Here we turn to 6 crystals of space group P-1 that contain fluorine. Their lattice parameter b, density and lattice parameter a, as listed in the table, come from calculations with PBE performed in GPAW.

| crystal | b (Å) | density (g/cm³) | a (Å) |
|---|---|---|---|
| CaZnPt2F12 | 5.6137 | 5.2 | 5.26 |
| AgSiF6 | 5.2321 | 3.9 | 4.96 |
| AgSnF6 | 5.5738 | 4.3 | 5.39 |
| AgGeF6 | 5.3823 | 4.2 | 5.09 |
| AgPbF6 | 5.7159 | 5.0 | 5.60 |
| ZnCdPt2F12 | 5.5821 | 5.9 | 5.19 |

The largest lattice parameter a in the table, 5.60 Å, belongs to AgPbF6, whereas AgSiF6 has the smallest, 4.96 Å. Crystals with a larger lattice parameter a tend to have a larger lattice parameter b as well.

The tendency is not without exceptions. Thus AgSnF6 has a larger lattice parameter a than CaZnPt2F12 (5.39 Å against 5.26 Å), yet its lattice parameter b is smaller: 5.5738 Å compared with 5.6137 Å. Along AgSiF6 4.96 Å, AgGeF6 5.09 Å, AgSnF6 5.39 Å, AgPbF6 5.60 Å, where only one element changes as one goes down its group, the lattice parameter a grows from each member to the next.